### Table of volume per atom and density for crystals that contain aluminium

For 10 crystals that contain aluminium, we calculated the volume per atom and density with SevenNet-0 in SevenNet 0.13.0, and the results are gathered in the table below. The mean atomic mass is simply worked out from the formula, so it is not a result of the calculations.

\begin{tabular}{lrrrr}
\hline
crystal & structure & volume per atom (Å³) & density (g/cm³) & mean atomic mass (u) \\
\hline
Al5Ga2BN8 & P3m1 & 10.34 & 4.0 & 24.8 \\
Al2InN3 & C2/m & 10.22 & 5.7 & 35.1 \\
LaY2Al3O9 & P-3m1 & 10.55 & 5.7 & 36.1 \\
TiAl2Cu & Imm2 & 14.92 & 4.6 & 41.3 \\
InAlN2 & Pmn2\_1 & 13.11 & 5.4 & 42.5 \\
Al4Co3Ni & Im-3m & 11.75 & 6.1 & 42.9 \\
Lu2AlGaO6 & R3 & 10.99 & 8.2 & 54.3 \\
Al4NiCu2Ir & Cmmm & 13.19 & 7.6 & 60.7 \\
NbAlRu2 & P4/mmm & 14.80 & 9.0 & 80.5 \\
Ba2TaAlSe6 & P4/mmm & 27.38 & 5.8 & 95.6 \\
\hline
\end{tabular}

There is a general tendency for the volume per atom to be larger in crystals whose mean atomic mass is higher. Not every pair follows this. Although Lu2AlGaO6 has a higher mean atomic mass than TiAl2Cu (54.3 u against 41.3 u), its volume per atom is smaller (10.99 Å³ against 14.92 Å³). The largest volume per atom in the table belongs to Ba2TaAlSe6 (27.38 Å³). The smallest volume per atom belongs to Al2InN3 (10.22 Å³).